## Table of electron affinity, ionisation energy and minimum direct gap for films with (100) faces

For 10 films with (100) faces, electron affinity, ionisation energy and minimum direct gap were calculated with optB88-vdW using CP2K 2026.2. The results are listed below. Crystal structures were relaxed beforehand with PBE.

<table>
<tr><th>crystal</th><th>crystal structure</th><th>film</th><th>electron affinity (eV)</th><th>ionisation energy (eV)</th><th>minimum direct gap (eV)</th></tr>
<tr><td>SrZnPF(100)</td><td>–</td><td>8 Å, Zn at the surface</td><td>2.9</td><td>4.073</td><td>1.20</td></tr>
<tr><td>ZrHfO4(100)</td><td>I-4m2</td><td>8.0 Å</td><td>3.0</td><td>6.986</td><td>4.35</td></tr>
<tr><td>Sr2MgZnP2F2(100)</td><td>–</td><td>8 Å, Mg at the surface</td><td>3.0</td><td>3.729</td><td>0.72</td></tr>
<tr><td>SiGe4(100)</td><td>C2/m</td><td>17.4 Å, H-capped</td><td>3.6</td><td>4.239</td><td>0.85</td></tr>
<tr><td>Cd4PbSe5(100)</td><td>Imm2</td><td>4.4 Å</td><td>3.7</td><td>5.790</td><td>2.05</td></tr>
<tr><td>Na6PbO5(100)</td><td>I4mm</td><td>7.8 Å</td><td>3.8</td><td>3.921</td><td>0.17</td></tr>
<tr><td>Cd2SnF6(100)</td><td>I4/mmm</td><td>5.9 Å</td><td>4.4</td><td>6.136</td><td>2.29</td></tr>
<tr><td>ZnGeN2(100)</td><td>Pna2_1</td><td>5.5 Å</td><td>4.4</td><td>5.906</td><td>1.53</td></tr>
<tr><td>ZnAg2SiSe4(100)</td><td>I-4</td><td>12.0 Å</td><td>4.6</td><td>5.787</td><td>1.34</td></tr>
<tr><td>Pt3Ge2(100)</td><td>Cmcm</td><td>3.5 Å</td><td>5.0</td><td>5.237</td><td>0.22</td></tr>
</table>

Minimum direct gap and ionisation energy tend to rise together: where minimum direct gap is larger, ionisation energy is usually higher. SrZnPF(100) and Pt3Ge2(100) run against this tendency. SrZnPF(100) has the larger minimum direct gap, 1.20 eV against 0.22 eV, yet its ionisation energy is lower: 4.073 eV against 5.237 eV.